We consider 17 crystals that contain nitrogen. Their density and volume per atom were calculated at the PET-MAD-S 1.6 level with UPET and are listed in the table.

| crystal | structure | density (g/cm³) | volume per atom (Å³) |
|---|---|---|---|
| MgTiN2 | R-3m | 4.22 | 9.85 |
| Ti4BN3 | Pm-3m | 5.09 | 9.95 |
| Ti4TaC2N3 | R3m | 7.26 | 10.02 |
| YAlGa2N4 | I-4m2 | 6.02 | 10.73 |
| ZrNbMo2N4 | Cmmm | 8.31 | 10.79 |
| ZnGeN2 | Pna2_1 | 6.07 | 11.35 |
| B5Sb2AsN2 | C2 | 5.72 | 11.62 |
| KLi2BN2 | I4/mmm | 2.18 | 11.64 |
| TiMo3N2 | Imm2 | 8.47 | 11.89 |
| ZrHf2C2N | I4mm | 10.85 | 12.41 |
| AlGaIn2N4 | Pmm2 | 6.32 | 12.55 |
| YScInN3 | Imm2 | 6.24 | 12.89 |
| Hf3Sn3N8 | R-3m | 9.08 | 13.11 |
| Al3P2N | P3m1 | 2.57 | 16.89 |
| Ga3AsPN | Cm | 5.18 | 17.57 |
| AlIn3P2N2 | Cm | 5.07 | 18.90 |
| In2PN | R3m | 5.62 | 20.29 |

The largest volume per atom in the table belongs to In2PN (20.29 Å³), and the smallest to MgTiN2 (9.85 Å³). Within this table, the density and the volume per atom show no clear relation. For a crystal, the density equals the mean atomic mass over the volume per atom. Taking the mass in u and the volume in Å³, the density in g/cm³ is 1.6605 times this ratio. With almost equal densities (5.09 g/cm³ for Ti4BN3, 5.18 g/cm³ for Ga3AsPN), the two crystals still differ distinctly in volume per atom: 9.95 Å³ against 17.57 Å³.